### Computed band gaps of selected crystals that contain scandium

Using SIESTA at the WC level, we calculated the band gaps of 11 crystals that contain scandium. The values are listed below. Each crystal structure was first relaxed with LDA, and the calculations were then performed on the relaxed structures. No calculation was needed for the mean atomic mass, which is obtained from the formula.

| crystal | band gap (eV) | mean atomic mass (u) |
|---|---|---|
| ScInN2 (C2/m) | 1.43 | 47 |
| ScInN2 (Pna2_1) | 2.20 | 47 |
| ScInCu2O4 (P-3m1) | 0.84 | 44 |
| Sc2InN3 (I4/mmm) | 0.42 | 41 |
| ScAlGa2S6 (R3) | 0.91 | 40 |
| Y2Sc3N5 (R-3m) | 0.00 | 38 |
| ScGa2N3 (P3m1) | 2.41 | 38 |
| YSc2N3 (I4/mmm) | 0.00 | 37 |
| Y2Sc5N7 (R-3m) | 0.00 | 36 |
| Sc2GaN3 (I4/mmm) | 0.28 | 34 |
| ScAlO3 (R-3) | 4.52 | 24 |

For this set of crystals, the mean atomic mass neither rises nor falls consistently with the band gap. For the 3 crystals that contain yttrium, the mean band gap comes to 0.00 eV. For all other crystals it is 1.63 eV. Bear in mind that WC tends to give band gaps below the measured values.